# Effective electron mass and band gap of selected crystals that contain hafnium

Calculation setup: PBEsol, code SIESTA 5.4.2. The table gives effective electron mass and band gap for 9 crystals that contain hafnium. All calculations use structures relaxed previously with r2SCAN. The average atomic mass column is taken from the chemical formula, not computed.

| crystal | structure | mean atomic mass (u) | electron mass (mₑ) | band gap (eV) |
|---|---|---|---|---|
| Sr3ZrHf2O9 | P4/mmm | 57.0 | 0.5 | 3.358 |
| Sr2CaHf3O9 | P4/mmm | 59.7 | 0.5 | 3.595 |
| Ba3HfTi2O9 | Pmm2 | 55.3 | 0.7 | 2.094 |
| SrCaHf2O6 | I-42m | 58.1 | 0.8 | 4.110 |
| Ba3HfTi2O9 | Amm2 | 55.3 | 0.8 | 2.505 |
| ZrHfO4 | R-3m | 55.6 | 0.8 | 3.358 |
| ZrHf2TiO8 | C222 | 52.0 | 0.8 | 2.932 |
| HfSi4C5 | R3m | 35.1 | 0.4 | 1.082 |
| ZrHfGe2O6 | Pmm2 | 51.1 | 0.6 | 1.389 |

Crystals with a higher mean atomic mass tend to have a larger band gap as well, though not without exceptions. Ba3HfTi2O9 (Pmm2) and ZrHf2TiO8 do not fit the tendency. The mean atomic mass of Ba3HfTi2O9 (Pmm2) is higher (55.3 u against 52.0 u), while its band gap is smaller (2.094 eV against 2.932 eV).